## Calculated band gap on the k-point mesh and net spin moment per atom of crystals that contain nickel

We computed the band gap on the k-point mesh and net spin moment per atom of 11 crystals that contain nickel at the PBE+U level in VASP, and the table gathers the values. Gaps under 0.1 eV are given as zero. Not all of these crystals are necessarily accessible in practice, since calculations of this kind cannot show whether they can be made, and some exist only on paper.

```
crystal               gap on the k-point mesh (eV)  net moment per atom (μB)
V2NiAs2O8 (P2_1/c)                            0.76                      0.00
Na4Ni2O5 (Fddd)                               0.66                      0.00
Gd2Ga12Ni (P4/nbm)                            0.00                      0.00
NiCu2As2O7 (C2/c)                             0.11                      0.00
EuCo4Ni6Si2 (P4/nmm)                          0.00                      0.04
CaNiP2O7 (P-1)                                4.17                      0.18
BaYNiF7 (C2/c)                                4.59                      0.20
Ni2WO6 (P4_2/mnm)                             0.00                      0.22
NiRh2F8 (P2_1/c)                              0.00                      0.26
Na2NiF4 (Pbam)                                5.21                      0.29
GdNi9Si2 (I4_1/amd)                           0.00                      0.58
```

In this table, the net spin moment per atom shows no clear dependence on the band gap on the k-point mesh.